### The density, elastic constant C33, elastic constant C44 and elastic constant C13 of some crystals of 5 elements

This table covers 7 crystals of 5 elements. For each one it gives the density, elastic constant C33, elastic constant C44 and elastic constant C13. We calculated these with PET-OMAD-S, using UPET.

| crystal | structure | density (g/cm³) | C33 (GPa) | C44 (GPa) | C13 (GPa) |
|---|---|---|---|---|---|
| AlTlPt4P3I3 | P3m1 | 9.69 | 73.5 | 24.63 | 38.5 |
| Ga4In4Bi4Sb3As | R3m | 6.46 | 76.0 | 16.24 | 25.4 |
| Mg2ZnCd3Se5S | P3m1 | 4.69 | 87.2 | 11.94 | 37.5 |
| ZnBeCd4Te4Se2 | P3m1 | 5.66 | 89.4 | 14.58 | 33.1 |
| Mg2Zn3CdSe5S | P3m1 | 4.53 | 103.7 | 13.65 | 36.2 |
| ScAlGaInSe6 | R3 | 5.36 | 106.5 | 19.81 | 48.5 |
| ZnBeGeSnP4 | I-4 | 4.13 | 125.5 | 59.67 | 57.0 |

The density is highest for AlTlPt4P3I3, at 9.69 g/cm³. It is lowest for ZnBeGeSnP4, at 4.13 g/cm³. There is a trend in the table. Crystals with a higher elastic constant C33 tend to have a lower density. ZnBeCd4Te4Se2 does not fit the trend when compared with Mg2ZnCd3Se5S. It has the higher elastic constant C33 of the two (89.4 GPa and 87.2 GPa). However, its density is higher (5.66 g/cm³ and 4.69 g/cm³). The 4 crystals that contain zinc have a mean density of 4.75 g/cm³. For the rest, the mean is 7.17 g/cm³.